The data set covers 12 hydrogen vacancies. For each of them the table gives the maximum shift of a host atom, outward shift of the neighbours and defect formation energy, calculated with SevenNet-l3i5 in SevenNet.

| crystal | crystal structure | defect | max. shift of a host atom (Å) | mean outward shift of neighbours (Å) | defect formation energy (eV) |
|---|---|---|---|---|---|
| CsLiH4SO5 | Cm | H vacancy (site 2 of 3), cell of 23 atoms | 1.188 | 0.4 | 2.182 |
| CuAsH2O4 | Pna2_1 | H vacancy (site 1 of 2), cell of 31 atoms | 0.706 | 0.2 | 0.554 |
| LaYH6O6 | P-6 | H vacancy (site 2 of 2), cell of 27 atoms | 0.187 | 0.2 | 2.519 |
| SrHBr | P4/nmm | H vacancy, cell of 23 atoms | 0.147 | 0.1 | 0.629 |
| NaBH4 | P4_2/nmc | H vacancy, cell of 23 atoms | 0.242 | 0.1 | 1.448 |
| AlHO2 | Pmn2_1 | H vacancy, cell of 31 atoms | 0.094 | 0.1 | 2.587 |
| CaH2 | Pnma | H vacancy (11-fold site), cell of 47 atoms | 0.133 | 0.0 | 0.715 |
| ThCu2H2 | P6/mmm | H vacancy, cell of 29 atoms | 0.026 | 0.0 | 0.428 |
| TiH2 | fluorite | H vacancy, cell of 47 atoms | 0.029 | 0.0 | -0.027 |
| Sr2H3I | P-3m1 | H vacancy (12-fold site), cell of 23 atoms | 0.160 | 0.0 | 0.336 |
| ZrTiH2 | Pmmm | H vacancy, cell of 31 atoms | 0.099 | 0.0 | 1.098 |
| Cu4HN | P-42m | H vacancy, +1.2% biaxial strain in the (001) plane, cell of 23 atoms | 0.117 | -0.1 | -0.256 |

Of all the crystals here, the H vacancy in CsLiH4SO5 has the largest maximum shift of a host atom (1.188 Å) and the H vacancy in ThCu2H2 the smallest maximum shift of a host atom (0.026 Å). I see a tendency for crystals with a larger maximum shift of a host atom to have a larger outward shift of the neighbours too, with some exceptions. Against this tendency, the outward shift of the neighbours of the H vacancy in Sr2H3I (0.0 Å) is smaller than that of the H vacancy in AlHO2 (0.1 Å), although the H vacancy in Sr2H3I has a larger maximum shift of a host atom (0.160 Å against 0.094 Å). The tendency likewise fails for the H vacancy in Cu4HN against the H vacancy in ThCu2H2. The maximum shift of a host atom is larger for the H vacancy in Cu4HN (0.117 Å) than for the H vacancy in ThCu2H2 (0.026 Å), while the outward shift of the neighbours is smaller for the H vacancy in Cu4HN (-0.1 Å) than for the H vacancy in ThCu2H2 (0.0 Å). Averaged over the 4 crystals that contain oxygen, the maximum shift of a host atom is 0.544 Å. For the rest it is 0.119 Å. The defects are neutral, and their energies are for atoms exchanged with the pure elements.